# Results for crystals of space group Cm: Young's modulus, bulk modulus and minimum optical phonon frequency

We look at 15 crystals of space group Cm in this table. The Young's modulus, bulk modulus and minimum optical phonon frequency were calculated with PET-OMat-S, using UPET.

```json
[
  {"crystal": "Ga3In2Sb3As2", "Young's modulus (GPa)": 64.2, "bulk modulus (GPa)": 44.4, "min. optical phonon at Γ (cm⁻¹)": 37.83},
  {"crystal": "AlGa2In2P5", "Young's modulus (GPa)": 100.5, "bulk modulus (GPa)": 69.2, "min. optical phonon at Γ (cm⁻¹)": 61.75},
  {"crystal": "TaNb5As3P3", "Young's modulus (GPa)": 246.6, "bulk modulus (GPa)": 175.6, "min. optical phonon at Γ (cm⁻¹)": 105.69},
  {"crystal": "Sc2AlGaN4", "Young's modulus (GPa)": 300.8, "bulk modulus (GPa)": 198.0, "min. optical phonon at Γ (cm⁻¹)": 108.93},
  {"crystal": "Al4SbAsP2", "Young's modulus (GPa)": 98.0, "bulk modulus (GPa)": 67.6, "min. optical phonon at Γ (cm⁻¹)": 61.89},
  {"crystal": "Ti3VO8", "Young's modulus (GPa)": 153.1, "bulk modulus (GPa)": 165.1, "min. optical phonon at Γ (cm⁻¹)": 122.44},
  {"crystal": "Si4Ge3SnC2", "Young's modulus (GPa)": 140.8, "bulk modulus (GPa)": 94.7, "min. optical phonon at Γ (cm⁻¹)": 60.10},
  {"crystal": "AlIn2BiAs2", "Young's modulus (GPa)": 55.8, "bulk modulus (GPa)": 45.0, "min. optical phonon at Γ (cm⁻¹)": 36.76},
  {"crystal": "Al5As3P2", "Young's modulus (GPa)": 105.6, "bulk modulus (GPa)": 72.6, "min. optical phonon at Γ (cm⁻¹)": 83.50},
  {"crystal": "HfTaSi8C10", "Young's modulus (GPa)": 286.7, "bulk modulus (GPa)": 193.4, "min. optical phonon at Γ (cm⁻¹)": 122.58},
  {"crystal": "AlGa6Sb7", "Young's modulus (GPa)": 73.8, "bulk modulus (GPa)": 46.3, "min. optical phonon at Γ (cm⁻¹)": 49.41},
  {"crystal": "Sc2FeBiO6", "Young's modulus (GPa)": 61.7, "bulk modulus (GPa)": 53.5, "min. optical phonon at Γ (cm⁻¹)": 67.85},
  {"crystal": "CdCu4O5", "Young's modulus (GPa)": 44.5, "bulk modulus (GPa)": 95.3, "min. optical phonon at Γ (cm⁻¹)": 59.89},
  {"crystal": "Al5InSb4As2", "Young's modulus (GPa)": 73.0, "bulk modulus (GPa)": 50.9, "min. optical phonon at Γ (cm⁻¹)": 41.10},
  {"crystal": "Mg3Cd3SeS5", "Young's modulus (GPa)": 48.0, "bulk modulus (GPa)": 51.9, "min. optical phonon at Γ (cm⁻¹)": 42.08}
]
```

The highest bulk modulus belongs to Sc2AlGaN4 (198.0 GPa). The lowest bulk modulus belongs to Ga3In2Sb3As2 (44.4 GPa). Crystals with a higher bulk modulus tend to have a higher minimum optical phonon frequency as well. The tendency does not always hold. For CdCu4O5 the bulk modulus is 95.3 GPa, for Sc2FeBiO6 it is 53.5 GPa. The minimum optical phonon frequency of CdCu4O5 is 59.89 cm⁻¹, which is lower than the 67.85 cm⁻¹ of Sc2FeBiO6. Also look at Si4Ge3SnC2 and Al4SbAsP2. With 94.7 GPa, Si4Ge3SnC2 has a higher bulk modulus than Al4SbAsP2, which has 67.6 GPa. The minimum optical phonon frequency does not follow. It is 60.10 cm⁻¹ for Si4Ge3SnC2 and 61.89 cm⁻¹ for Al4SbAsP2. So the minimum optical phonon frequency of Si4Ge3SnC2 is lower. The 4 crystals that contain antimony have a mean bulk modulus of 52.3 GPa. For the others the mean is 110.4 GPa.